Calculated change in volume per atom, distance to the site's neighbours and density of states near the Fermi level of point defects in crystals that contain lead

Here we list 14 point defects in crystals that contain lead together with their change in volume per atom, distance to the site's neighbours and density of states near the Fermi level. The values are results of PBEsol calculations that we run in the unnamed plane-wave code.

```
crystal      crystal structure                      defect  change in volume (%)  mean distance to neighbours (Å)  DOS within 0.4 eV of the Fermi level (states/eV per atom)
Si3Ge5Pb2                I-4m2                       20% P                  -1.5                             2.51                                                        0.3
HgSn2Pb3Se6                P-1  Au-doped, cell of 36 atoms                  -1.1                             2.93                                                        0.2
Ag5Pb2O6                 P-31m                     5.56% N                  -0.6                             2.15                                                        0.1
Ge2SnPb                   Pmm2                    12.5% In                  -0.5                             2.77                                                        0.2
Zr2AlRh4Pb                R-3m  Nb-doped, cell of 32 atoms                  -0.4                             2.65                                                        0.6
MgAu2Sn2Pb                 R3m  Bi-doped, cell of 24 atoms                  -0.1                             3.23                                                        0.4
SiSn2Pb                 P2_1/m  Sb-doped, cell of 32 atoms                   0.0                             2.82                                                        0.2
Ti4HgPbC2                P-6m2  Bi-doped, cell of 32 atoms                   0.2                             3.07                                                        0.5
Si2Ge3Pb                  Imm2                    6.67% As                   0.3                             2.58                                                        0.2
Si4PbC5                    R3m  Ga-doped, cell of 40 atoms                   0.7                             2.03                                                        0.1
Si11Pb                    P3m1  Al-doped, cell of 48 atoms                   0.7                             2.41                                                        0.1
Ge7Pb                     Pmm2  Sb-doped, cell of 32 atoms                   2.2                             2.77                                                        0.2
CaPbH4                  Pmn2_1  Cd-doped, cell of 24 atoms                   2.2                             2.46                                                        0.0
Ge5Sn2Pb3                  R3m                      25% Bi                   2.7                             2.79                                                        0.2
```

The table shows a tendency for density of states near the Fermi level and distance to the site's neighbours to rise together. One departure is seen for Nb-doped Zr2AlRh4Pb, whose density of states near the Fermi level of 0.6 states/eV per atom is higher than the 0.2 states/eV per atom of Au-doped HgSn2Pb3Se6, while its distance to the site's neighbours of 2.65 Å is smaller than the 2.93 Å of Au-doped HgSn2Pb3Se6. At the top of the range for distance to the site's neighbours stands Bi-doped MgAu2Sn2Pb with 3.23 Å. At the bottom stands Ga-doped Si4PbC5 with 2.03 Å.